# Computed change in volume per atom and density of states near the Fermi level for a set of point defects in crystals that contain palladium

Unnamed-code calculations at the r2SCAN level supplied the change in volume per atom and density of states near the Fermi level of the 10 point defects in crystals that contain palladium collected here.

| crystal | crystal structure | defect | change in volume (%) | DOS within 0.4 eV of the Fermi level (states/eV per atom) |
|---|---|---|---|---|
| In7Pd3 | Im-3m | Pt-doped, cell of 40 atoms | 0.02 | 0.22 |
| PdPtSi2 | P2_1/m | 12.5% Ge, −3% biaxial strain in the (010) plane | 0.92 | 0.22 |
| Co2NiPdGe4 | Pm | 12.5% Cu | 0.43 | 0.33 |
| PdBi2 | C2/m | 6.25% Sn | -0.89 | 0.41 |
| Cu3Pd | Cu3Au type | 16.7% Au | 6.68 | 0.30 |
| Pd2Si | P-62m | 11.1% Ge | 0.75 | 0.20 |
| Pd2PtIrSi4 | Pm | 25% Cd | 3.65 | 0.24 |
| CuPd2Sn | Pmmm | 12.5% Au | 1.52 | 0.44 |
| Au2PdSn3 | P-3m1 | 25% Zn | 0.90 | 0.36 |
| AlPd | CsCl type | Ge-doped, cell of 32 atoms | 0.36 | 0.32 |

Knowing the change in volume per atom of a crystal here says little about its density of states near the Fermi level.